A table of Young's modulus, transverse speed of sound and mean nearest-neighbour distance for crystals of space group Cm

We calculated the Young's modulus, transverse speed of sound and mean nearest-neighbour distance of 13 crystals of space group Cm with PET-OMAD-S, using UPET. The results are shown in the table below.

```
crystal       Young's modulus (GPa)  transverse speed of sound (km/s)  mean nearest-neighbour distance (Å)
ZrNbV4                        41.73                              1.43                               2.6300
Zn3Cd5Te8                     44.79                              1.71                               2.7014
Mg2Cd2Se3S                    37.62                              1.79                               2.5315
ZnCd4S5                       52.91                              2.02                               2.4433
AlInB4Sb6                     97.92                              2.58                               2.3460
HfSi5Ge5C                     94.16                              2.72                               2.2423
Si4GeSn                       96.69                              3.18                               2.3920
Al6SbAs3P2                    92.07                              3.24                               2.4222
NbWAsP3                      246.58                              3.54                               2.4327
Al4Ga4P7N                    115.50                              3.66                               2.2499
Sc3AlGaIn3N8                 276.98                              4.12                               2.1851
Si7Ge2C                      143.97                              4.21                               2.1836
TaSi3C4                      292.23                              4.34                               1.7847
```

As a rule, crystals with a larger mean nearest-neighbour distance have a lower transverse speed of sound, though the rule does not hold in every case. NbWAsP3 does not follow this pattern. Its mean nearest-neighbour distance of 2.4327 Å is larger than the 2.3460 Å of AlInB4Sb6, yet its transverse speed of sound, 3.54 km/s, is higher than that of AlInB4Sb6 (2.58 km/s). Likewise, Al6SbAs3P2 and HfSi5Ge5C do not fit the tendency. The mean nearest-neighbour distance of Al6SbAs3P2 (2.4222 Å) is larger than that of HfSi5Ge5C (2.2423 Å), while the transverse speed of sound of Al6SbAs3P2 (3.24 km/s) is higher than the transverse speed of sound of HfSi5Ge5C (2.72 km/s). ZnCd4S5 and NbWAsP3 have nearly the same mean nearest-neighbour distance, 2.4433 Å and 2.4327 Å, but their transverse speed of sound differs clearly: 2.02 km/s against 3.54 km/s.